**Maximum zone-centre phonon frequency without LO shift and density of crystals of space group Imm2 that contain arsenic**

The table lists the maximum zone-centre phonon frequency without LO shift and density of 13 crystals of space group Imm2 that contain arsenic, calculated with PET-OMat-S in UPET.

\begin{tabular}{lrr}
\hline
crystal & max. phonon at Γ, no LO shift (cm⁻¹) & density (g/cm³) \\
\hline
In7As2P5 & 316.47 & 4.8 \\
Al3Sb2As & 333.50 & 4.0 \\
In7As2P3N2 & 397.51 & 5.3 \\
Al2GaIn2As5 & 340.88 & 4.7 \\
B7As2P3N2 & 882.30 & 3.9 \\
Al2InSb2As & 330.18 & 4.5 \\
Ga7As2P3N2 & 467.69 & 4.8 \\
Al7As2P3N2 & 529.84 & 3.0 \\
Eu2MnCrAs4 & 271.19 & 7.1 \\
Ga2In3AsN4 & 539.05 & 6.2 \\
AlGa4SbAs4 & 357.52 & 4.8 \\
GaB2As3 & 620.18 & 5.2 \\
Al2In3Sb3As2 & 316.17 & 4.9 \\
\hline
\end{tabular}

B7As2P3N2 has the highest maximum zone-centre phonon frequency without LO shift in the table (882.30 cm⁻¹), and Eu2MnCrAs4 the lowest maximum zone-centre phonon frequency without LO shift (271.19 cm⁻¹). In this set, maximum zone-centre phonon frequency without LO shift and density do not appear to be related in any clear way. With almost equal maximum zone-centre phonon frequency without LO shift, 529.84 cm⁻¹ for Al7As2P3N2 and 539.05 cm⁻¹ for Ga2In3AsN4, the two crystals still differ markedly in density, at 3.0 g/cm³ and 6.2 g/cm³. Whether each of these crystals can actually be made is not shown by such calculations. Some are known only on paper.